Crystals of four elements: volume per atom and density of states near the Fermi level

Table 1 lists the volume per atom and density of states near the Fermi level of 13 crystals of four elements, calculated at the LDA level with the unnamed code.

```
crystal              volume per atom (Å³)  DOS within 0.2 eV of the Fermi level (states/eV per atom)
CsTiTeSe (Pmm2)                      37.5                                                        0.8
SrNbBiS6 (P312)                      23.3                                                        0.4
InAg4Sn2Sb (I4/mmm)                  22.0                                                        0.4
Pt2TeSe2S (P3m1)                     20.1                                                        0.5
CoNiPd2Ge4 (Pm)                      14.0                                                        0.3
ZrMoSiN (R3m)                        13.7                                                        0.7
NiCuPdSn (Pmmm)                      13.5                                                        0.4
SrLaCuO4 (I4mm)                      12.5                                                        0.2
Co2Pd2SiGe (P-6m2)                   12.3                                                        0.7
Fe3NiPtRu (P3m1)                     11.8                                                        1.3
NbWCN (Cm)                           10.3                                                        0.1
Mn6NiPtN2 (P4/mmm)                    9.8                                                        1.2
Mn2FeCoB4 (Pm)                        7.6                                                        0.6
```

The density of states near the Fermi level and the volume per atom do not appear to be related in any systematic way here.